## Shear modulus, volume per atom and bulk modulus, calculated for crystals of three elements

Listed below are shear modulus, volume per atom and bulk modulus of 11 crystals of three elements. All values were calculated with PET-OMAD-S using UPET 0.3.1.

<table>
<tr><th>crystal</th><th>structure</th><th>shear modulus (GPa)</th><th>volume per atom (Å³)</th><th>bulk modulus (GPa)</th></tr>
<tr><td>Ba2AsCl</td><td>R-3m</td><td>15.7</td><td>35.429</td><td>26.5</td></tr>
<tr><td>Pt2TeS</td><td>P2_1/m</td><td>27.6</td><td>20.230</td><td>73.8</td></tr>
<tr><td>Al8Cu3Pt</td><td>C222</td><td>31.9</td><td>14.868</td><td>109.9</td></tr>
<tr><td>CaCu2Pt3</td><td>Cmmm</td><td>61.0</td><td>16.348</td><td>145.3</td></tr>
<tr><td>Pd5PtGe3</td><td>Amm2</td><td>37.3</td><td>14.841</td><td>171.3</td></tr>
<tr><td>NiIr3Si8</td><td>Pm-3m</td><td>44.0</td><td>14.635</td><td>175.3</td></tr>
<tr><td>B4P3N</td><td>P-43m</td><td>179.8</td><td>10.044</td><td>192.7</td></tr>
<tr><td>Sc5GaN6</td><td>C2/m</td><td>139.6</td><td>10.871</td><td>194.3</td></tr>
<tr><td>W2MoSi6</td><td>C222</td><td>135.3</td><td>13.284</td><td>210.7</td></tr>
<tr><td>Zr4C3N</td><td>Pm-3m</td><td>153.7</td><td>12.464</td><td>221.2</td></tr>
<tr><td>ZrTi2B6</td><td>R-3m</td><td>222.6</td><td>9.032</td><td>229.8</td></tr>
</table>

- Ba2AsCl has the largest volume per atom in the table, 35.429 Å³. The smallest belongs to ZrTi2B6, with 9.032 Å³.
- As a rule, though not in every case, the crystals with a higher shear modulus have a smaller volume per atom.
- An exception is CaCu2Pt3. Its shear modulus, 61.0 GPa, is higher than that of Pd5PtGe3, 37.3 GPa, but its volume per atom, 16.348 Å³, is larger than the 14.841 Å³ of Pd5PtGe3.